# Crystals that contain oxygen and their maximum zone-centre phonon frequency without LO shift, minimum optical phonon frequency and mean nearest-neighbour distance

Listed here are 9 crystals that contain oxygen together with their maximum zone-centre phonon frequency without LO shift, minimum optical phonon frequency and mean nearest-neighbour distance. The calculations used PBE+D3(BJ) as implemented in VASP 6.6.1.

| crystal | structure | max. phonon at Γ, no LO shift (cm⁻¹) | min. optical phonon at Γ (cm⁻¹) | mean nearest-neighbour distance (Å) |
|---|---|---|---|---|
| CdSn3O4 | P4mm | 510.18 | 19.57 | 2.2118 |
| Bi2IBrO2 | P4mm | 441.34 | 55.45 | 2.6556 |
| LiIO4 | I4_1/a | 784.20 | 60.70 | 1.8553 |
| AlBiO3 | R3c | 720.14 | 83.85 | 1.9813 |
| As2Te2O | R3m | 251.90 | −129.18 | 2.6098 |
| ZnO | P4/nmm | 558.51 | −200.62 | 2.0151 |
| MgSn3O4 | Cm | 565.06 | 30.03 | 2.1023 |
| Ca3Ga2Cl2O5 | I4/mmm | 772.95 | −64.94 | 2.2211 |
| LiNbSe2O7 | Cmcm | 908.94 | −126.82 | 1.8148 |

Crystals with a larger mean nearest-neighbour distance mostly have a lower maximum zone-centre phonon frequency without LO shift. Ca3Ga2Cl2O5 and ZnO go against this: Ca3Ga2Cl2O5 has the larger mean nearest-neighbour distance of the two (2.2211 Å against 2.0151 Å), yet its maximum zone-centre phonon frequency without LO shift is higher, 772.95 cm⁻¹ against 558.51 cm⁻¹. Mean nearest-neighbour distance ranges from 1.8148 Å for LiNbSe2O7 up to 2.6556 Å for Bi2IBrO2. The table gives the phonon frequencies. Imaginary frequencies are written with a minus sign, and their presence means this form of the structure is not stable.